For 8 sheets that contain molybdenum, the ionisation energy and electron affinity were computed at the HSE06@PBE level with GPAW. The values are given in the table. The calculations were carried out on structures relaxed with PBEsol.

| crystal | ionisation energy (eV) | electron affinity (eV) |
|---|---|---|
| W3MoO8 | 6.78 | 4.7 |
| MoS3 | 6.45 | 5.3 |
| WMo3S8 | 6.00 | 3.7 |
| HfMoSnS6 | 5.65 | 5.2 |
| Mo2TeS3 | 5.47 | 3.4 |
| W2MoSe6 | 5.29 | 3.2 |
| WMoTe2Se2 | 5.00 | 3.2 |
| W2MoTe6 | 4.84 | 3.2 |

Among these crystals, the ionisation energy was highest for W3MoO8, with 6.78 eV, and lowest for W2MoTe6, with 4.84 eV. The data showed a general tendency for the electron affinity to be larger where the ionisation energy was higher. The comparison of W3MoO8 with MoS3 ran counter to this: an ionisation energy of 6.78 eV against 6.45 eV came with an electron affinity of 4.7 eV against 5.3 eV, so the electron affinity of W3MoO8 was smaller.